Using VASP 6.6.1 with rev-vdW-DF2, we calculated the formation energy and mean nearest-neighbour distance of 8 crystals that contain germanium. The table summarizes the values.

```
crystal      structure  formation energy (eV/atom)  mean nearest-neighbour distance (Å)
Ge4TeSeS2           Pm                      -0.245                                2.505
CdCuAgGeTe4        I-4                      -0.118                                2.639
Ga2Ge3Te6          R3m                      -0.148                                2.819
GeSnBi4Te8          Cm                      -0.206                                3.048
In2Ge4O11          P-1                      -1.588                                1.798
HfSi7Ge4C4        P3m1                       0.132                                2.140
GeSn2Se3S3        P3m1                      -0.345                                2.614
Ge6O             P-31m                       0.125                                2.328
```

In this table, the mean nearest-neighbour distance and the formation energy show no clear relation to each other. The formation energy ranges from -1.588 eV/atom for In2Ge4O11 to 0.132 eV/atom for HfSi7Ge4C4.